The table below lists the volume per atom, band gap and density of 12 crystals that contain titanium, calculated at the LDA+U level with the unnamed code. The mean atomic mass given in the table follows from the composition alone and does not depend on the calculations.

| crystal | structure | volume per atom (Å³) | mean atomic mass (u) | band gap (eV) | density (g/cm³) |
|---|---|---|---|---|---|
| La2MgTiO6 | R-3 | 11.659 | 45 | 3.6 | 6.35 |
| Sr2HfTiO6 | P4/mmm | 12.501 | 50 | 2.8 | 6.61 |
| ZrTiO4 | P-4m2 | 10.092 | 34 | 2.7 | 5.57 |
| SrHfTiPbO6 | Pmmm | 12.601 | 62 | 2.6 | 8.13 |
| Sr2TiO4 | I4/mmm | 13.020 | 41 | 2.4 | 5.23 |
| SrCaTi2O6 | P4/mmm | 11.325 | 32 | 2.3 | 4.68 |
| SrTiO3 | cubic perovskite | 11.544 | 37 | 2.3 | 5.28 |
| HfTiPb2O6 | P4/mmm | 12.699 | 74 | 2.3 | 9.63 |
| ZrTiPb2O6 | P4mm | 13.034 | 65 | 2.1 | 8.27 |
| ZrHfTi2Pb4O12 | I4mm | 12.965 | 69 | 2.1 | 8.88 |
| MgTiO3 | cubic perovskite | 10.806 | 24 | 1.6 | 3.69 |
| Ti3SbO2 | P-3m1 | 12.449 | 50 | 0.0 | 6.61 |

In general, a higher mean atomic mass goes along with a higher density in this set. This trend does not hold for every pair, however. Of Sr2TiO4 and ZrTiO4, Sr2TiO4 has the higher mean atomic mass (41 u against 34 u), yet its density (5.23 g/cm³) is lower than that of ZrTiO4 (5.57 g/cm³). Despite heavier atoms, Sr2TiO4 is less dense than ZrTiO4. The reason is its larger volume per atom, 13.020 Å³ compared with 10.092 Å³ for ZrTiO4.